On the band gaps of crystals of space group P-6m2

Calculations with HSEsol in VASP 6.6.1 provide the band gaps of the 19 crystals of space group P-6m2 gathered in the table below. It should be said that the structures were not relaxed in these calculations but had been relaxed beforehand with r2SCAN. The mean atomic mass in the table is not a result of the calculations but follows directly from the chemical formula.

```json
[
  {"crystal": "Na4SrCS", "mean atomic mass (u)": 32.0, "band gap (eV)": 0.000},
  {"crystal": "NbVN2", "mean atomic mass (u)": 43.0, "band gap (eV)": 0.000},
  {"crystal": "SrAg4CS", "mean atomic mass (u)": 80.5, "band gap (eV)": 0.000},
  {"crystal": "In2CdGeO6", "mean atomic mass (u)": 51.1, "band gap (eV)": 0.000},
  {"crystal": "In2CdSnO6", "mean atomic mass (u)": 55.7, "band gap (eV)": 0.000},
  {"crystal": "SnPb", "mean atomic mass (u)": 163.0, "band gap (eV)": 0.000},
  {"crystal": "Ga2CdSnO6", "mean atomic mass (u)": 46.7, "band gap (eV)": 0.000},
  {"crystal": "ZnIn2SnO6", "mean atomic mass (u)": 51.0, "band gap (eV)": 0.173},
  {"crystal": "RbPb2AsBr2", "mean atomic mass (u)": 122.4, "band gap (eV)": 0.442},
  {"crystal": "ZnIn2SiO6", "mean atomic mass (u)": 41.9, "band gap (eV)": 0.527},
  {"crystal": "SiSn", "mean atomic mass (u)": 73.4, "band gap (eV)": 0.602},
  {"crystal": "MgSc2C2", "mean atomic mass (u)": 27.6, "band gap (eV)": 0.656},
  {"crystal": "SiGe3", "mean atomic mass (u)": 61.5, "band gap (eV)": 0.836},
  {"crystal": "SiGe", "mean atomic mass (u)": 50.4, "band gap (eV)": 0.849},
  {"crystal": "NaLiSe2", "mean atomic mass (u)": 47.0, "band gap (eV)": 1.200},
  {"crystal": "WN2", "mean atomic mass (u)": 70.6, "band gap (eV)": 1.649},
  {"crystal": "BaCaO2", "mean atomic mass (u)": 52.4, "band gap (eV)": 4.009},
  {"crystal": "Y2ScAlO6", "mean atomic mass (u)": 34.6, "band gap (eV)": 4.806},
  {"crystal": "HfSiO4", "mean atomic mass (u)": 45.1, "band gap (eV)": 6.382}
]
```

If one sets the band gap against the mean atomic mass, no consistent pattern emerges for these crystals.